# Computed values for films with (0001) faces: density of states near the Fermi level, net spin moment per atom and mean nearest-neighbour distance

With PBEsol in VASP, the density of states near the Fermi level, net spin moment per atom and mean nearest-neighbour distance were calculated for 10 films with (0001) faces. The results are listed in the table.

```
crystal         crystal structure                     film  DOS within 0.2 eV of the Fermi level (states/eV per atom)  net moment per atom (μB)  mean nearest-neighbour distance (Å)
CrMoSn4(0001)                   –  10 Å, Mo at the surface                                                      0.758                       0.5                                2.770
VGaSb(0001)                P3_112                    9.3 Å                                                      0.816                       0.3                                2.649
FeCoIr(0001)                    –  12 Å, Ir at the surface                                                      1.350                       1.2                                2.453
CoIr(0001)                      –   8 Å, Ir at the surface                                                      1.119                       0.9                                2.435
Ni(0001)                      hcp                    8.0 Å                                                      2.004                       0.7                                2.431
GaFe3(0001)              P6_3/mmc                    4.1 Å                                                      1.201                       1.8                                2.414
Co(0001)                      hcp                    6.0 Å                                                      1.174                       1.6                                2.407
Al2CoCu2(0001)                  –  10 Å, Co at the surface                                                      0.864                       0.3                                2.360
CoRh2Si2(0001)                  –  10 Å, Co at the surface                                                      0.769                       0.1                                2.354
TiOF(0001)                   R-3m                   11.5 Å                                                      0.717                       0.3                                2.087
```

When the crystals are compared, a higher density of states near the Fermi level is usually matched by a larger net spin moment per atom. One exception is Ni(0001) compared with Co(0001): Ni(0001) has the higher density of states near the Fermi level of the two (2.004 states/eV per atom against 1.174 states/eV per atom), yet its net spin moment per atom is smaller (0.7 μB against 1.6 μB).